Density and band gap for a set of crystals of space group I-4m2

This table gives the density and band gap of 15 crystals of space group I-4m2. The figures were calculated, using PBE within the unnamed code. The mean atomic mass in the table is not a calculated result. It follows directly from the chemical formula.

```
crystal    mean atomic mass (u)  density (g/cm³)  band gap (eV)
MgH4                        5.7             0.92           0.05
B                          10.8             2.03           0.00
P                          31.0             2.30           0.00
C                          12.0             3.07           0.00
Ga3AsP2                    57.7             4.40           1.05
Zn3SeS2                    56.5             4.42           1.65
Ti8H                       42.7             4.49           0.00
Al2InSb3                   89.0             4.60           0.56
Zn3Se2S                    64.4             4.78           1.36
Mg2Cd3Te5                 102.4             4.79           1.20
CdS                        72.2             4.87           0.62
Ga5Sb2As3                  81.7             5.19           0.00
Ga3In2As5                  81.3             5.20           0.00
Cd3TeSe2                  103.8             5.42           0.39
TaH                        91.0            14.57           0.00
```

Compare Mg2Cd3Te5 and Cd3TeSe2: their mean atomic masses are almost equal, at 102.4 u and 103.8 u, whereas their band gaps differ markedly, at 1.20 eV and 0.39 eV. Sorting the crystals by mean atomic mass does not bring any clear order to the band gap. The mean band gap is 1.21 eV among the 3 crystals that contain sulfur and 0.27 eV among those that do not. Measured band gaps are usually larger than those obtained with PBE.